This table covers 14 crystals that contain cobalt. It gives their degree of spin polarisation near the Fermi level, Fermi velocity and net spin moment per atom, calculated with PBEsol. The program was GPAW.

| crystal | structure | degree of spin polarisation (%) | mean Fermi velocity (×10⁵ m/s) | net moment per atom (μB) |
|---|---|---|---|---|
| HfFeCoNi | Pmm2 | 65.8 | 2.3 | 0.91 |
| CoAg3 | Cmmm | 61.9 | 4.1 | 0.42 |
| AlCo2Pt | I4/mmm | 59.2 | 2.5 | 0.69 |
| CoCu3 | P4/mmm | 57.7 | 3.7 | 0.41 |
| AlCoNi | I4mm | 56.6 | 1.9 | 0.27 |
| MnFe2Co | P4mm | 48.4 | 2.3 | 1.95 |
| CoCu3 | Imm2 | 47.8 | 3.0 | 0.31 |
| Co2NiRh | Cmmm | 47.3 | 3.1 | 1.13 |
| Zn2CoAu | P4/mmm | 14.2 | 4.4 | 0.05 |
| Co2CuRu | Imm2 | 11.2 | 2.1 | 0.76 |
| AlCoCu2 | P4mm | 10.8 | 3.6 | 0.06 |
| CrCoTe2 | P-3m1 | 6.4 | 2.9 | 1.18 |
| Fe3Co | R-3m | 0.8 | 3.8 | 2.23 |
| GaCo2Re | Heusler | 0.2 | 1.8 | 0.92 |

Sorting by Fermi velocity gives no clear order in the net spin moment per atom. The Fermi velocity is highest for Zn2CoAu, 4.4 ×10⁵ m/s, and lowest for GaCo2Re, 1.8 ×10⁵ m/s.